Crystals of two elements: maximum atomic spin moment and density

This table covers 7 crystals of two elements. For each crystal it gives the maximum atomic spin moment and density. The values come from calculations with PBE, run in SIESTA 5.4.2.

```
crystal  structure  max. spin moment of an atom (μB)  density (g/cm³)
CoAg3        P-6m2                              1.85             9.74
AlRu3        Fm-3m                              1.02             9.69
FeRh     CsCl type                              3.26             9.62
NiAg       WC type                              0.43             9.51
CoO      rock salt                              2.58             6.45
CrH2      fluorite                              1.01             5.14
NiF2        rutile                              1.72             4.62
```

The density ranges from 4.62 g/cm³ for NiF2 to 9.74 g/cm³ for CoAg3. Knowing the density of a crystal here says little about its maximum atomic spin moment. The density is almost equal for CoAg3 (9.74 g/cm³) and FeRh (9.62 g/cm³). The maximum atomic spin moment is not. It is 1.85 μB for CoAg3 and 3.26 μB for FeRh. PBE usually gives volumes slightly larger than measured. Its densities are therefore slightly too low.